Calculations with PBE in GPAW gave change in volume per atom and density of states near the Fermi level for 12 silicon-doped crystals. The table collects the results.

| crystal | crystal structure | defect | change in volume (%) | DOS within 0.4 eV of the Fermi level (states/eV per atom) |
|---|---|---|---|---|
| Ge2Sn | P3m1 | Si-doped, cell of 24 atoms | −0.62 | 0.09 |
| Al10WMo | P312 | Si-doped, cell of 36 atoms | −0.51 | 0.21 |
| Be2B | antifluorite | Si-doped, cell of 48 atoms | 1.07 | 0.25 |
| NaSn2As2 | R-3m | Si-doped, cell of 35 atoms | −0.02 | 0.31 |
| VAl3 | I4/mmm | Si-doped, cell of 36 atoms | −0.65 | 0.31 |
| YAl2Ge2 | P-3m1 | Si-doped, cell of 30 atoms | −0.43 | 0.31 |
| GaTe | NiAs type | Si-doped, cell of 36 atoms | −0.42 | 0.32 |
| Ta2Nb3CN4 | P3m1 | Si-doped, cell of 40 atoms | 2.54 | 0.32 |
| Nb4AsP3 | Pmm2 | Si-doped, cell of 32 atoms | −0.25 | 0.33 |
| Nb2AlC | P6_3/mmc | Si-doped, −0.75% biaxial strain in the (0001) plane, cell of 32 atoms | −0.77 | 0.37 |
| Ge | Pm-3m | Si-doped, cell of 32 atoms | −0.52 | 0.48 |
| AlFe | CsCl type | Si-doped, cell of 32 atoms | −0.65 | 1.03 |

No clear link between the density of states near the Fermi level and the change in volume per atom appears in these data.